Each row gives the density of states near the Fermi level, surface energy and band gap of one of 9 films that contain calcium, as calculated with PBE in VASP 6.6.1.

```
crystal,crystal structure,film,DOS within 0.2 eV of the Fermi level (states/eV per atom),surface energy (J/m²),band gap (eV)
CaBe2Ge2(100),P4/nmm,12.1 Å,0.216,0.879,0.0
CaMn2Pb2(100),I4/mmm,6.8 Å,1.114,0.760,0.0
CaAl2C2(110),P2/m,7.5 Å,0.283,0.544,0.0
Ca2N(11-20),R-3m,9.0 Å,0.342,0.821,0.0
CaAg(100),Cmcm,6.2 Å,0.682,0.668,0.0
Ca2CdPd(010),Amm2,4.2 Å,0.545,0.560,0.0
CaSi2(11-20),R-3m,7.8 Å,0.293,0.886,0.0
CaCo2As2(100),I4/mmm,8.0 Å,0.668,1.038,0.0
CaGa2GeTe(11-20),P6_3mc,6.4 Å,0.382,0.574,0.0
```

Surface energy ranges from 0.544 J/m² for CaAl2C2(110) to 1.038 J/m² for CaCo2As2(100). Knowing the surface energy of a crystal in this table says little about its density of states near the Fermi level.